**Crystals of space group P4/mmm: density of states near the Fermi level, volume per atom and product of resistivity and mean free path**

For 13 crystals of space group P4/mmm, the table gives the density of states near the Fermi level, volume per atom and product of resistivity and mean free path. These are calculated values, obtained with r2SCAN in VASP 6.6.1.

| crystal | DOS within 0.2 eV of the Fermi level (states/eV per atom) | volume per atom (Å³) | resistivity × mean free path (×10⁻¹⁶ Ω m²) |
|---|---|---|---|
| Pt4SiGe | 0.3 | 16.1 | 11.48 |
| CuAu | 0.3 | 14.6 | 8.14 |
| InAg2Sn | 0.3 | 21.1 | 9.50 |
| AlAg | 0.4 | 16.5 | 8.70 |
| TaNbN2 | 0.5 | 10.7 | 4.86 |
| Sc2ZnGa | 0.6 | 18.5 | 14.29 |
| TaNbP2 | 0.7 | 16.1 | 5.87 |
| Sc2GaAg | 0.8 | 19.5 | 12.44 |
| AlRu3W2 | 0.8 | 14.3 | 7.14 |
| TiTa2Ru3 | 0.9 | 15.3 | 7.85 |
| IrRu | 0.9 | 13.9 | 3.96 |
| La2CuAg | 0.9 | 25.9 | 12.29 |
| TiNb2Ru3 | 0.9 | 15.3 | 7.76 |

On the whole, the product of resistivity and mean free path is larger where the volume per atom is larger, although this is a tendency and not a strict rule. TaNbP2 and CuAu go against this. Although TaNbP2 has the larger volume per atom of the two (16.1 Å³ and 14.6 Å³), its product of resistivity and mean free path of 5.87 ×10⁻¹⁶ Ω m² is smaller than the 8.14 ×10⁻¹⁶ Ω m² of CuAu. Of all the crystals in the table, Sc2ZnGa has the largest product of resistivity and mean free path, 14.29 ×10⁻¹⁶ Ω m², and IrRu the smallest, 3.96 ×10⁻¹⁶ Ω m². Of the crystals in the table, 3 contain niobium. Their mean product of resistivity and mean free path is 6.16 ×10⁻¹⁶ Ω m², while that of the others is 9.58 ×10⁻¹⁶ Ω m².